Below are the density and volume per atom of 6 crystals of space group Fm-3m. They were calculated, not measured. The method was PBE, and the program was the unnamed code. Mean atomic masses come from the formulas alone. No calculation was needed for them.

| crystal | density (g/cm³) | mean atomic mass (u) | volume per atom (Å³) |
|---|---|---|---|
| AuW3 | 18.82 | 187.12 | 16.5 |
| BiSe3 | 7.94 | 111.47 | 23.3 |
| B12Bi | 5.11 | 26.05 | 8.5 |
| Sc3Te | 4.78 | 65.62 | 22.8 |
| TaSi7 | 2.89 | 47.19 | 27.1 |
| K2YZnC6N6 | 1.71 | 24.29 | 23.6 |

In most pairs of crystals, the one with the higher density also has the higher mean atomic mass. Compare B12Bi with Sc3Te. B12Bi has the higher density of the two, 5.11 g/cm³ against 4.78 g/cm³. Its mean atomic mass is still lower, 26.05 u against 65.62 u. This pair is an exception. The heavier atoms of Sc3Te would raise its density. Their larger volume lowers it more. The volumes per atom are 22.8 Å³ for Sc3Te and 8.5 Å³ for B12Bi. This accounts for Sc3Te being the less dense crystal.

PBE usually gives volumes slightly larger than measured. Densities are therefore slightly too low.